Band gap, density and mean nearest-neighbour distance of crystals that contain hafnium

The band gap, density and mean nearest-neighbour distance shown below for 13 crystals that contain hafnium were calculated with vdW-DF3-opt1, with every run done in Quantum ESPRESSO 7.5.

```
crystal     structure  band gap (eV)  density (g/cm³)  mean nearest-neighbour distance (Å)
HfMnIrGe        F-43m            0.0           14.233                                 2.66
HfN         rock salt            0.0           13.994                                 2.25
HfTaSi           Fmmm            0.0           12.695                                 2.65
HfO2         P4_2/nmc            4.7           10.651                                 2.06
HfAlNi2       Heusler            0.0            9.738                                 2.61
HfO2             Pbca            4.4            8.963                                 2.05
HfAl2Ru         F-43m            0.0            8.869                                 2.73
ZrHfO4         I4_1/a            4.3            8.358                                 2.06
SrHfO3           R-3c            4.2            7.681                                 2.16
Ba2HfNbO6       Fm-3m            0.0            7.625                                 2.22
HfSe2       CdI2 type            0.4            7.600                                 2.66
Ba3HfSn2O9      P-3m1            2.4            7.544                                 2.24
HfS2        CdI2 type            0.8            6.171                                 2.54
```

- The mean nearest-neighbour distance ranges from 2.05 Å for HfO2 (Pbca) to 2.73 Å for HfAl2Ru.
- There is a general trend for the band gap to fall as the mean nearest-neighbour distance rises, although it does not hold for every crystal.
- The rule does not hold for every pair. Although HfSe2 has the larger mean nearest-neighbour distance (2.66 Å, compared with 2.25 Å for HfN), its band gap of 0.4 eV is larger than the 0.0 eV of HfN.
- HfN and Ba3HfSn2O9 have nearly the same mean nearest-neighbour distance (2.25 Å and 2.24 Å), but their band gap differs clearly: 0.0 eV against 2.4 eV.